The following table collects the energy above the bulk and layer spacing for 8 sheets that contain germanium. Every entry comes from a calculation with SevenNet-0+D3(BJ) in SevenNet 0.13.0.

```json
[
  {"crystal": "MgGeBr6", "form": "2 layers", "energy above the bulk (J/m²)": 0.15, "layer spacing (Å)": 6.3687},
  {"crystal": "CdGeBr6", "form": "3 layers", "energy above the bulk (J/m²)": 0.16, "layer spacing (Å)": 6.2962},
  {"crystal": "LaYGeI2", "form": "3 layers", "energy above the bulk (J/m²)": 0.19, "layer spacing (Å)": 11.1222},
  {"crystal": "GeSn2Se6", "form": "3 layers", "energy above the bulk (J/m²)": 0.30, "layer spacing (Å)": 6.1880},
  {"crystal": "GaGeTe", "form": "2 layers", "energy above the bulk (J/m²)": 0.30, "layer spacing (Å)": 11.8086},
  {"crystal": "GeSn3Se7S", "form": "2 layers", "energy above the bulk (J/m²)": 0.31, "layer spacing (Å)": 5.9506},
  {"crystal": "GeAsSe", "form": "2 layers", "energy above the bulk (J/m²)": 0.35, "layer spacing (Å)": 5.9108},
  {"crystal": "Ge2CO2", "form": "5 layers", "energy above the bulk (J/m²)": 0.50, "layer spacing (Å)": 6.0479}
]
```

Here the two properties run against each other: where the energy above the bulk is higher, the layer spacing is usually smaller. Compare GaGeTe and CdGeBr6. GaGeTe has the higher energy above the bulk, 0.30 J/m² against 0.16 J/m². But its layer spacing, 11.8086 Å, is larger than the 6.2962 Å of CdGeBr6. Of all the crystals listed, GaGeTe has the largest layer spacing, 11.8086 Å, while GeAsSe has the smallest, 5.9108 Å.